### Density and mean nearest-neighbour distance of crystals that contain carbon

We ran PET-MAD-S 1.6 calculations in UPET 0.3.1 for 9 crystals that contain carbon. The table shows the resulting density and mean nearest-neighbour distance. The column for mean atomic mass comes from the formula alone.

\begin{tabular}{lrrrr}
\hline
crystal & structure & density (g/cm³) & mean atomic mass (u) & mean nearest-neighbour distance (Å) \\
\hline
Si2GeSnC4 & Pm & 5.042 & 36.9 & 1.927 \\
Ti8CN3 & C222 & 4.741 & 36.4 & 2.044 \\
Si7C & R3 & 2.734 & 26.1 & 2.092 \\
Ta4WC5 & Immm & 14.698 & 96.8 & 2.214 \\
TaVSiC & R3m & 8.932 & 68.0 & 2.216 \\
Cs2PdC2 & P-3m1 & 4.482 & 79.3 & 2.233 \\
Hf2Nb2C3N & R3m & 10.543 & 74.1 & 2.245 \\
HfNbAlC & P-6m2 & 8.364 & 77.6 & 2.391 \\
SrAu4TeC & R3m & 11.102 & 145.0 & 2.539 \\
\hline
\end{tabular}

SrAu4TeC has the largest mean nearest-neighbour distance here (2.539 Å). Si2GeSnC4 has the smallest (1.927 Å). Where the mean atomic mass is higher, the mean nearest-neighbour distance is usually larger too. Compare Ta4WC5 (mean atomic mass 96.8 u, mean nearest-neighbour distance 2.214 Å) with Hf2Nb2C3N (mean atomic mass 74.1 u, mean nearest-neighbour distance 2.245 Å). Here the crystal with the higher mean atomic mass has the smaller mean nearest-neighbour distance.